The following 6 films that contain nitrogen are shown with surface energy, minimum direct gap and mean nearest-neighbour distance. The calculations used PBE+D3(BJ) and were run in SIESTA.

| crystal | crystal structure | film | surface energy (J/m²) | minimum direct gap (eV) | mean nearest-neighbour distance (Å) |
|---|---|---|---|---|---|
| Sn3N4(0001) | P6_3/m | 6.9 Å | 1.403 | 0.2 | 2.105 |
| MgSnN2(11-20) | R3m | 6.8 Å | 1.628 | 0.4 | 2.035 |
| LuCuIN(11-20) | P3m1 | 7.4 Å | 1.004 | 1.5 | 2.147 |
| CaGeN2(110) | I-42d | 3.8 Å | 1.628 | 1.5 | 1.947 |
| Al2PN(11-20) | P3m1 | 6.9 Å | 0.779 | 1.6 | 1.978 |
| Si3N4(0001) | P6_3/m | 7.3 Å | 3.177 | 1.8 | 1.692 |

The minimum direct gap ranges from 0.2 eV for Sn3N4(0001) to 1.8 eV for Si3N4(0001). Where the minimum direct gap is larger, the mean nearest-neighbour distance is mostly smaller. An exception is LuCuIN(11-20). It has a larger minimum direct gap than MgSnN2(11-20) (1.5 eV and 0.4 eV), yet a larger mean nearest-neighbour distance (2.147 Å and 2.035 Å).